**Mean nearest-neighbour distance and band gap of crystals that contain gallium**

For 7 crystals that contain gallium, we calculated the mean nearest-neighbour distance and band gap with PBEsol, running the unnamed code. Here is what came out. The mean atomic mass is given by the formula of each crystal and is not an output of the calculations.

| crystal | structure | mean nearest-neighbour distance (Å) | band gap (eV) | mean atomic mass (u) |
|---|---|---|---|---|
| Ga3InBAs5 | R3m | 2.3577 | 0.00 | 70.94 |
| AlGa2InSb4 | R3m | 2.6697 | 0.00 | 96.04 |
| Sr4AlGa3Ge4 | P-6m2 | 2.7628 | 0.00 | 73.10 |
| AlGa2InAs4 | R3m | 2.4780 | 0.00 | 72.62 |
| Al3Ga4InSb8 | Pm | 2.6580 | 0.18 | 90.55 |
| Al2GaInN4 | Aem2 | 1.9285 | 1.58 | 36.82 |
| Al3GaO6 | R3 | 1.8726 | 4.79 | 24.67 |

Of the crystals in the table, Sr4AlGa3Ge4 has the largest mean nearest-neighbour distance, at 2.7628 Å, and Al3GaO6 the smallest, at 1.8726 Å. On the whole, the mean atomic mass follows the mean nearest-neighbour distance upward, although some crystals may not fit the trend. A case that breaks the pattern is Sr4AlGa3Ge4 next to AlGa2InSb4. Its mean nearest-neighbour distance is larger, 2.7628 Å compared with 2.6697 Å, and still its mean atomic mass is lower, 73.10 u compared with 96.04 u.